# Calculated bulk moduli for crystals of two elements

Here you find calculated bulk moduli for 6 crystals of two elements. The method is HSE06+D3(BJ), and the program is the unnamed code. The mean atomic mass does not come from the calculations. You can get it from the formula alone.

```
crystal  structure  bulk modulus (GPa)  mean atomic mass (u)
ZrO2      fluorite                 274                  41.1
AuAl2     fluorite                 129                  83.6
CoGa     CsCl type                 228                  64.3
LiI      rock salt                  26                  66.9
CoAl     CsCl type                 224                  43.0
CuZn     CsCl type                 135                  64.5
```

Compare the bulk modulus and mean atomic mass columns. Mostly, where the bulk modulus is higher, the mean atomic mass is lower. Take AuAl2 and LiI. The bulk modulus of AuAl2 is higher (129 GPa vs. 26 GPa), but its mean atomic mass is higher (83.6 u vs. 66.9 u). This goes against the trend.